Calculated values for point defects in crystals that contain hafnium, defect formation energy, maximum shift of a host atom, density of states near the Fermi level and outward shift of the neighbours

This memo covers 9 point defects in crystals that contain hafnium. Their defect formation energy, maximum shift of a host atom, density of states near the Fermi level and outward shift of the neighbours come from PBE+D3(BJ) calculations run in VASP and are given in the table that follows.

```
crystal      crystal structure                                                                        defect  defect formation energy (eV)  max. shift of a host atom (Å)  DOS within 0.4 eV of the Fermi level (states/eV per atom)  mean outward shift of neighbours (Å)
HfTi4Se10                P-3m1                                    Se vacancy (site 2 of 5), cell of 44 atoms                           2.4                           0.33                                                       0.38                                   0.3
HfTeSe                    P3m1                                                  Te vacancy, cell of 26 atoms                           2.8                           0.29                                                       0.34                                   0.3
Hf2TeSe2S                 P3m1  Te-on-S antisite, +1.2% biaxial strain in the (0001) plane, cell of 24 atoms                           1.4                           0.11                                                       0.17                                   0.1
Hf4Te3Se3S2               P3m1                             Te-on-Se antisite (site 2 of 3), cell of 36 atoms                           0.9                           0.08                                                       0.23                                   0.1
HfTiTe2Se2                P3m1                                           Hf-on-Ti antisite, cell of 24 atoms                          -0.5                           0.08                                                       0.32                                   0.1
ZrHfTe2S2                   Pm                             Zr-on-Hf antisite (site 2 of 2), cell of 24 atoms                          -0.1                           0.04                                                       0.22                                   0.0
HfTiPtSe6                 P3m1                                           Pt-on-Ti antisite, cell of 36 atoms                           2.7                           0.24                                                       0.23                                   0.0
HfTiSe4                  P-3m1                                           Ti-on-Hf antisite, cell of 24 atoms                           0.6                           0.07                                                       0.26                                  -0.1
ZrHfTeS3                  P3m1                                                  Zr vacancy, cell of 23 atoms                           4.9                           0.32                                                       0.21                                  -0.1
```

In most rows, a larger maximum shift of a host atom is paired with a higher defect formation energy. Treat this as a tendency, not a rule. When the Se vacancy in HfTi4Se10 and the Te vacancy in HfTeSe are compared, the tendency is reversed: the Se vacancy in HfTi4Se10 has the larger maximum shift of a host atom, 0.33 Å against 0.29 Å, yet its defect formation energy is lower, 2.4 eV against 2.8 eV. Of the crystals listed, the Zr vacancy in ZrHfTeS3 has the highest defect formation energy (4.9 eV) and the Hf-on-Ti antisite in HfTiTe2Se2 has the lowest defect formation energy (-0.5 eV). The pure elements serve as the source and sink for exchanged atoms, and all defects are neutral.